This entry gives band gaps for 8 crystals that contain cobalt. The values come from HSE03 calculations in the unnamed plane-wave code. Structures were relaxed with PBEsol before these calculations. Mean atomic mass comes from the formula alone, not from the calculations.

| crystal | structure | band gap (eV) | mean atomic mass (u) |
|---|---|---|---|
| Na2GaCoO4 | C2/m | 3.97 | 30 |
| LiCoO2 | R-3m | 3.94 | 24 |
| Co3O4 | Fd-3m | 2.88 | 34 |
| LiNbCoO4 | P4_322 | 2.80 | 32 |
| Co2SeS | P-6m2 | 0.00 | 57 |
| Co3Se4 | C2/m | 0.00 | 70 |
| GaCo3Ge2 | P6/mmm | 0.00 | 65 |
| Co2SiGe | P2_1 | 0.00 | 55 |

There is a tendency here. Crystals with a higher mean atomic mass usually have a smaller band gap. An example that breaks the trend is Na2GaCoO4, whose mean atomic mass of 30 u is higher than the 24 u of LiCoO2, but whose band gap of 3.97 eV is larger than the 3.94 eV of LiCoO2. Mean band gap: 3.40 eV for the 4 crystals that contain oxygen, 0.00 eV for the rest.